# Calculated mean nearest-neighbour distance, electron affinity, energy above the bulk and ionisation energy of sheets that contain selenium

This report covers 12 sheets that contain selenium. Their mean nearest-neighbour distance, electron affinity, energy above the bulk and ionisation energy were obtained from PBE+D3(BJ) calculations carried out in VASP 6.6.1 and are given in the following table.

| crystal | form | mean nearest-neighbour distance (Å) | electron affinity (eV) | energy above the bulk (J/m²) | ionisation energy (eV) |
|---|---|---|---|---|---|
| Bi2Te2Se | 3 layers | 3.0550 | 4.6 | 0.439 | 5.001 |
| Bi2Sb4Te6Se3 | single layer | 2.9859 | 4.3 | 0.431 | 5.052 |
| As4Se3S3 | single layer | 2.4260 | 4.4 | 0.452 | 5.292 |
| Hf4TiSe10 | single layer | 2.6337 | 5.2 | 0.449 | 5.328 |
| W5Se4S6 | single layer | 2.4402 | 3.6 | 0.545 | 5.376 |
| GaSe | 2 layers | 2.4614 | 3.9 | 0.306 | 5.436 |
| Bi2Sb4Te3Se6 | single layer | 2.8698 | 4.6 | 0.408 | 5.436 |
| BiSb3Te2Se4 | single layer | 2.8478 | 4.6 | 0.414 | 5.526 |
| PtSn2Se4S2 | single layer | 2.5428 | 4.7 | 0.390 | 5.668 |
| HfSnSe4 | 2 layers | 2.6860 | 5.2 | 0.402 | 5.730 |
| Zr2Hf2Se3S5 | single layer | 2.5760 | 5.2 | 0.407 | 5.854 |
| SnSe2 | 2 layers | 2.7301 | 5.3 | 0.367 | 5.933 |

The highest energy above the bulk in the table belongs to W5Se4S6 (0.545 J/m²), the lowest to GaSe (0.306 J/m²). Where the energy above the bulk is higher, the ionisation energy is usually lower. One departure from the trend concerns Zr2Hf2Se3S5 and GaSe. With an energy above the bulk of 0.407 J/m², Zr2Hf2Se3S5 lies above GaSe at 0.306 J/m², but its ionisation energy, 5.854 eV, is higher than that of GaSe, 5.436 eV.